## Outward shift of the neighbours and maximum gap near the Fermi level of zinc vacancies

The table below lists the outward shift of the neighbours and maximum gap near the Fermi level of 12 zinc vacancies, all calculated with PBEsol in Quantum ESPRESSO 7.5.

| crystal | crystal structure | defect | mean outward shift of neighbours (Å) | max. gap near the Fermi level (eV) |
|---|---|---|---|---|
| Mg3Zn5Te8 | Pmm2 | Zn vacancy (site 1 of 3), cell of 31 atoms | -0.196 | 1.24 |
| Zn6Te5Se | P31m | Zn vacancy (site 3 of 3), cell of 35 atoms | -0.193 | 1.08 |
| ZnCd3Te4 | Amm2 | Zn vacancy, cell of 31 atoms | -0.149 | 0.82 |
| ZnCdSe2 | R3m | Zn vacancy, cell of 27 atoms | -0.082 | 0.87 |
| ZnS | R3m | Zn vacancy (site 5 of 5), cell of 39 atoms | -0.070 | 2.09 |
| Li4Zn4As3P | P-43m | Zn vacancy, cell of 23 atoms | 0.019 | 0.90 |
| Zn2SiO4 | I-42d | Zn vacancy, cell of 27 atoms | 0.095 | 2.91 |
| MgZn2O3 | P-3m1 | Zn vacancy, +3% biaxial strain in the (0001) plane, cell of 23 atoms | 0.134 | 1.87 |
| Zn3BeO4 | I-42m | Zn vacancy (site 1 of 2), cell of 31 atoms | 0.216 | 1.31 |
| ScZnInO4 | R3m | Zn vacancy, cell of 27 atoms | 0.236 | 1.96 |
| MgZnO2 | P3m1 | Zn vacancy, cell of 35 atoms | 0.282 | 1.96 |
| CaZnF4 | I4_1/a | Zn vacancy, cell of 23 atoms | 0.463 | 5.78 |

The largest outward shift of the neighbours in the table belongs to the Zn vacancy in CaZnF4 (0.463 Å), and the smallest to the Zn vacancy in Mg3Zn5Te8 (-0.196 Å). Where the outward shift of the neighbours is larger, the maximum gap near the Fermi level is mostly larger as well, though not in every case. The Zn vacancy in Zn3BeO4 goes against this: its outward shift of the neighbours is larger than that of the Zn vacancy in ZnS (0.216 Å against -0.070 Å), yet its maximum gap near the Fermi level is smaller (1.31 eV against 2.09 eV).